# Crystals that contain oxygen, calculated net spin moment per atom outside the frozen 4f shells and band gap on the k-point mesh

For 7 crystals that contain oxygen, net spin moment per atom outside the frozen 4f shells and band gap on the k-point mesh were calculated with r2SCAN using VASP. The results are tabulated below. Before the calculations, each structure was relaxed with PBE+U. A gap below 0.1 eV counts as zero. The mean atomic mass column follows directly from each formula and was not calculated.

| crystal | structure | mean atomic mass (u) | net moment per atom, without frozen 4f (μB) | gap on the k-point mesh (eV) |
|---|---|---|---|---|
| BaHoCo4O7 | Cmc2_1 | 50.0 | 0.07 | 0.00 |
| BaTb2Mn2O7 | C2/m | 56.4 | 0.67 | 0.00 |
| Ba2PrMn3O9 | P-3c1 | 48.3 | 0.67 | 0.00 |
| Pr2VFeO6 | P2_1/c | 48.5 | 0.30 | 0.13 |
| Ho2Mn3Sb3O14 | C2/m | 49.3 | 0.64 | 0.51 |
| Sm3TbFe4O12 | P-42m | 51.3 | 0.00 | 1.91 |
| Cs3TbV2O8 | P2_1/m | 56.3 | 0.00 | 3.51 |

- A larger band gap on the k-point mesh generally goes with a smaller net spin moment per atom outside the frozen 4f shells in this set.
- One exception is Ho2Mn3Sb3O14 compared with BaHoCo4O7: its band gap on the k-point mesh is larger (0.51 eV against 0.00 eV), but its net spin moment per atom outside the frozen 4f shells is larger (0.64 μB against 0.07 μB).
- Of the crystals listed, 3 contain terbium. Their mean band gap on the k-point mesh is 1.81 eV, compared with 0.16 eV for the others.